## Point defects in crystals that contain manganese: density of states near the Fermi level and maximum atomic spin moment

This table gives 8 point defects in crystals that contain manganese and their density of states near the Fermi level and maximum atomic spin moment. All values come from HSE06 calculations run in the unnamed plane-wave code. Structure relaxation was done earlier, with r2SCAN.

| crystal | crystal structure | defect | DOS within 0.4 eV of the Fermi level (states/eV per atom) | max. spin moment of an atom (μB) |
|---|---|---|---|---|
| Mn2ZnO6 | P-31m | O vacancy, cell of 26 atoms | 0.122 | 2.6 |
| Mn3Al10 | P6_3/mmc | Re-doped, cell of 26 atoms | 0.302 | 3.2 |
| MnCo2Si | Heusler | Sb-doped, cell of 32 atoms | 0.262 | 3.5 |
| Mn5Si3 | P6_3/mcm | Sn-doped, cell of 32 atoms | 0.316 | 3.8 |
| MnNi3 | Cu3Au type | Mo-doped, cell of 32 atoms | 0.238 | 4.0 |
| ScMnAsO | P4/nmm | Sc interstitial, cell of 33 atoms | 0.215 | 4.1 |
| MnPt5P | P4/mmm | P interstitial, cell of 29 atoms | 0.217 | 4.4 |
| MnInCu4 | P6_3mc | Mn-on-In antisite, cell of 36 atoms | 0.248 | 4.5 |

Knowing the density of states near the Fermi level of a crystal in this table says little about its maximum atomic spin moment. The smallest maximum atomic spin moment is found for the O vacancy in Mn2ZnO6, with 2.6 μB. The largest is found for the Mn-on-In antisite in MnInCu4, with 4.5 μB.